Films with (001) faces that contain cadmium compared by work function and mean nearest-neighbour distance

For 6 films with (001) faces that contain cadmium, the work function and mean nearest-neighbour distance below were calculated with PBE in GPAW.

\begin{tabular}{lrrrr}
\hline
crystal & crystal structure & film & work function (eV) & mean nearest-neighbour distance (Å) \\
\hline
Cd(001) & fcc & 11.3 Å & 4.17 & 3.1663 \\
Zn2Cd3(001) & – & 11 Å, Zn at the surface & 4.19 & 2.9554 \\
Cd3Ag2(001) & – & 11 Å, Ag at the surface & 3.95 & 2.9374 \\
MgZnCd(001) & – & 10 Å, Cd at the surface & 4.10 & 2.9164 \\
Mn2Cd3(001) & – & 11 Å, Mn at the surface & 3.67 & 2.8985 \\
SrCdFeO4(001) & – & 12 Å, Cd at the surface & 4.50 & 2.0787 \\
\hline
\end{tabular}

There is no evident relation between work function and mean nearest-neighbour distance in these data. SrCdFeO4(001) has the largest work function in the table (4.50 eV), and Mn2Cd3(001) has the smallest (3.67 eV).